# Effective electron mass and formation energy of crystals that contain nitrogen

The 6 crystals that contain nitrogen in the table below were treated with SG4 in VASP, and their calculated effective electron mass and formation energy are listed.

```
crystal             electron mass (mₑ)  formation energy (eV/atom)
Al4GaAs3N2 (I-4m2)               0.158                      -0.338
Al6As5N (P31m)                   0.134                      -0.441
MgGeN2 (I-42d)                   0.230                      -0.608
Al2AsN (Cm)                      0.194                      -0.689
HfCdN2 (I4_1/amd)                0.209                      -0.772
Al6AsN5 (P31m)                   0.259                      -1.066
```

Values of the effective electron mass range from 0.134 mₑ for Al6As5N to 0.259 mₑ for Al6AsN5. Broadly speaking, the formation energy and the effective electron mass move in opposite directions: where the former is higher, the latter is usually smaller. This tendency is not without exceptions. Al4GaAs3N2 has a higher formation energy than Al6As5N (-0.338 eV/atom against -0.441 eV/atom), yet its effective electron mass is larger (0.158 mₑ against 0.134 mₑ).